Crystals that contain titanium compared by density, effective hole mass and band gap

Using the unnamed code at the PBEsol level, we have calculated the density, effective hole mass and band gap of 9 crystals that contain titanium, and the table below sets them side by side.

```
crystal      structure  density (g/cm³)  hole mass (mₑ)  band gap (eV)
Ti2SnPbO6         I4mm            6.609           0.567           1.11
HfTi3O8           R-3m            6.553           0.636           1.35
BaTiAl2O6          R32            5.222           0.959           1.61
BaTi2PbO6         Pmm2            7.127           0.603           1.86
Zr4TiSn3O16       Pmm2            5.790           2.078           1.88
Zr2TiSnO8         Pmma            5.489           2.120           1.93
Zr4Ti3SnO16       Pmm2            5.181           2.534           1.94
BaCaTi2O6         Pmm2            5.075           1.236           2.16
Ca2Ti2SO5         Fmm2            3.483           2.854           2.29
```

In the table, Ca2Ti2SO5 has the largest effective hole mass and Ti2SnPbO6 the smallest, with values of 2.854 mₑ and 0.567 mₑ respectively. The table suggests that the effective hole mass generally follows the band gap: crystals whose band gap is larger mostly have an effective hole mass that is larger too. The tendency does not hold for BaCaTi2O6 and Zr2TiSnO8. With a larger band gap (2.16 eV against 1.93 eV), BaCaTi2O6 still has a smaller effective hole mass (1.236 mₑ against 2.120 mₑ). Averaging over the 3 crystals that contain zirconium, we obtain an effective hole mass of 2.244 mₑ, whereas the rest of the table gives 1.143 mₑ.